Crystals that contain zirconium: density, Debye temperature and longitudinal speed of sound

The table lists the density, Debye temperature and longitudinal speed of sound of 15 crystals that contain zirconium. All values were calculated with MACE-MPA-0 in MACE 0.3.16.

| crystal | structure | density (g/cm³) | elastic Debye temperature (K) | longitudinal speed of sound (km/s) |
|---|---|---|---|---|
| ZrV2Si6 | C222 | 4.80 | 679.0 | 8.253 |
| ZrTiMoN3 | Pm | 7.10 | 570.1 | 7.337 |
| ZrTaSi4 | P2 | 6.96 | 535.8 | 7.005 |
| ZrHfV2N4 | P4/mmm | 8.36 | 530.4 | 6.664 |
| ZrTiNb2O8 | Pm | 5.66 | 476.4 | 6.099 |
| BaCaZr2O6 | Pmm2 | 5.00 | 458.3 | 6.425 |
| Th2ZrO6 | P-3m1 | 8.78 | 440.1 | 6.074 |
| ZrZnF6 | Fm-3m | 3.27 | 387.2 | 5.981 |
| ScZrGa2 | Pmmm | 6.08 | 356.4 | 5.085 |
| ZrCdO3 | R-3 | 6.02 | 353.8 | 5.541 |
| ZrHf2NbO8 | P2 | 6.54 | 333.2 | 5.481 |
| Zr6AlGaCo | P-6 | 6.52 | 324.6 | 5.092 |
| Zr2CuOs | P4/mmm | 10.22 | 290.7 | 4.691 |
| YZr3 | Cu3Au type | 6.01 | 263.3 | 4.412 |
| ZrNbRu2 | P4/mmm | 9.49 | 260.0 | 4.889 |

Of all entries, ZrV2Si6 has the highest longitudinal speed of sound (8.253 km/s). YZr3 has the lowest (4.412 km/s). There is a tendency for the longitudinal speed of sound to increase with the Debye temperature. ScZrGa2 and ZrHf2NbO8 go against this tendency. The Debye temperature of ScZrGa2 is higher (356.4 K against 333.2 K), yet its longitudinal speed of sound is lower (5.085 km/s against 5.481 km/s).